Using SevenNet 0.13.0 with SevenNet-l3i5+D3(BJ), we computed the mean nearest-neighbour distance, density and formation energy of 10 crystals of space group R-3m. The results are listed in the table. Unlike the other columns, the mean atomic mass did not come from the calculations, since it follows from the formula alone.

| crystal | mean nearest-neighbour distance (Å) | density (g/cm³) | mean atomic mass (u) | formation energy (eV/atom) |
|---|---|---|---|---|
| LiScO2 | 1.8557 | 2.8 | 21.0 | -2.908 |
| YSc4N5 | 2.2671 | 4.8 | 33.9 | -2.038 |
| Ba2PCl | 3.2158 | 4.1 | 85.3 | -1.772 |
| ZrHf3S8 | 2.5401 | 5.5 | 73.6 | -1.680 |
| Zr3HfS8 | 2.5492 | 4.4 | 59.1 | -1.639 |
| Cs3RbO2 | 2.8157 | 4.2 | 86.0 | -1.079 |
| AgBiO2 | 2.1555 | 7.8 | 87.2 | -0.771 |
| RbN3 | 1.6386 | 2.3 | 31.9 | -0.274 |
| LiN3 | 1.4439 | 1.9 | 12.2 | -0.270 |
| GaGeTe | 2.5149 | 5.4 | 90.0 | -0.217 |

- I found that a higher mean atomic mass usually went together with a higher density.
- This did not hold for Ba2PCl and YSc4N5. The mean atomic mass of Ba2PCl was higher, 85.3 u against 33.9 u, yet its density was lower, 4.1 g/cm³ against 4.8 g/cm³.
- The lower density of Ba2PCl came from the space its atoms occupied. Its volume per atom was 34.6 Å³, compared with 11.8 Å³ for YSc4N5, and this outweighed the higher atomic mass.
- A second departure from the tendency appeared for Cs3RbO2 against ZrHf3S8. The higher mean atomic mass belonged to Cs3RbO2 (86.0 u, compared with 73.6 u for ZrHf3S8), but the density we calculated for Cs3RbO2 (4.2 g/cm³) is lower than that for ZrHf3S8 (5.5 g/cm³).
- Even with heavier atoms, Cs3RbO2 ended up less dense than ZrHf3S8. The reason was the volume per atom, which was 33.8 Å³ for Cs3RbO2 and only 22.2 Å³ for ZrHf3S8.
- For the 3 crystals that contain nitrogen, the mean density came to 3.0 g/cm³, compared with 4.9 g/cm³ for all the others.
- AgBiO2 had the highest density of all the crystals, 7.8 g/cm³, whereas the density of LiN3 was the lowest, 1.9 g/cm³.